**Calculated density of states near the Fermi level and maximum atomic spin moment for crystals of space group Cmmm that contain nitrogen**

This brief covers 8 crystals of space group Cmmm that contain nitrogen. Their density of states near the Fermi level and maximum atomic spin moment were calculated with PBEsol, run in Quantum ESPRESSO. Mean atomic masses are given for reference and follow from the formulae.

```
crystal    mean atomic mass (u)  DOS within 0.2 eV of the Fermi level (states/eV per atom)  max. spin moment of an atom (μB)
Mn2Zn2N                    50.9                                                       0.74                              1.53
Hf2TiVN4                   64.0                                                       0.42                              0.94
Fe2Ni2N                    48.6                                                       1.05                              2.04
Mn2Co2N                    48.3                                                       0.72                              2.09
HfTi2CrN4                  47.8                                                       0.40                              1.29
Cr4CN3                     32.8                                                       0.73                              1.57
ZrV3N4                     37.5                                                       0.69                              0.33
Mn2Ni2N                    48.3                                                       0.76                              2.25
```

The maximum atomic spin moment and the density of states near the Fermi level broadly move together: crystals with a larger maximum atomic spin moment generally have a higher density of states near the Fermi level. For Mn2Co2N and Mn2Zn2N the order is different: Mn2Co2N has the larger maximum atomic spin moment (2.09 μB versus 1.53 μB), while its density of states near the Fermi level (0.72 states/eV per atom) is lower than that of Mn2Zn2N (0.74 states/eV per atom). The mean maximum atomic spin moment is 1.96 μB over the 3 crystals that contain manganese and 1.23 μB over the remainder. Mn2Ni2N has the largest maximum atomic spin moment (2.25 μB), while ZrV3N4 has the smallest maximum atomic spin moment (0.33 μB).